**Table of Debye temperature and longitudinal speed of sound for crystals that contain copper**

Listed here are Debye temperature and longitudinal speed of sound for 12 crystals that contain copper. They were obtained from calculations with UPET 0.3.1 at the PET-MAD-S 1.6 level.

| crystal | structure | elastic Debye temperature (K) | longitudinal speed of sound (km/s) |
|---|---|---|---|
| CuAu3Sn4 | P-3m1 | 172 | 3.2 |
| Al4CuPt | P4/mmm | 363 | 5.3 |
| Cu2RuMo | P4/mmm | 282 | 4.9 |
| InCuSn | R-3m | 197 | 3.4 |
| Cu2SiTe3 | Imm2 | 231 | 3.9 |
| In4Cu | Ccce | 159 | 2.8 |
| Ti2AlCu | P2_1/m | 426 | 5.9 |
| BeCuSn2As4 | I-4 | 271 | 4.4 |
| CaZnCu4 | Cmmm | 336 | 4.7 |
| Ga2Cu2TeS3 | C2 | 304 | 4.7 |
| CuAg2AsSe4 | Ama2 | 146 | 3.0 |
| CaCuAs | I4_1md | 328 | 4.8 |

Crystals with a higher longitudinal speed of sound tend to have a higher Debye temperature as well, though not in every case. The tendency does not hold for Cu2RuMo compared with CaZnCu4. With a higher longitudinal speed of sound (4.9 km/s, against 4.7 km/s for CaZnCu4), Cu2RuMo has a lower Debye temperature, 282 K against 336 K.